Crystals of space group P-4m2 that contain sulfur, calculated density, band gap and lattice parameter a

This entry records density, band gap and lattice parameter a for 10 crystals of space group P-4m2 that contain sulfur. None of the values are measured: each comes from an r2SCAN+rVV10 calculation in VASP.

| crystal | density (g/cm³) | band gap (eV) | a (Å) |
|---|---|---|---|
| Hg2TeS | 7.71 | 0.000 | 4.42 |
| Hg2SeS | 7.74 | 0.000 | 4.27 |
| HgPbS2 | 6.48 | 0.694 | 4.37 |
| Cd2TeS | 5.38 | 0.900 | 4.40 |
| Zr3HfS8 | 4.79 | 1.167 | 4.39 |
| Cd2SeS | 5.19 | 1.188 | 4.24 |
| Zn2TeS | 5.12 | 1.388 | 4.07 |
| Mg2TeS | 3.15 | 2.130 | 4.29 |
| Zn2SeS | 4.80 | 2.162 | 3.89 |
| Mg2SeS | 2.75 | 3.436 | 4.09 |

Band gap and density broadly run against each other here: a larger band gap usually comes with a lower density. Compare Zn2TeS and Zr3HfS8. Although Zn2TeS has the larger band gap (1.388 eV, with 1.167 eV for Zr3HfS8), its density is higher, at 5.12 g/cm³ against 4.79 g/cm³. In the series Zn2SeS 4.80 g/cm³, Cd2SeS 5.19 g/cm³, Hg2SeS 7.74 g/cm³, only one element is swapped for the next one down its group, and the density increases at every step. Of the crystals listed, Hg2SeS has the highest density, at 7.74 g/cm³, whilst Mg2SeS has the lowest, at 2.75 g/cm³. Averaged over the 3 crystals that contain mercury, the density is 7.31 g/cm³. For the remainder the average is 4.45 g/cm³.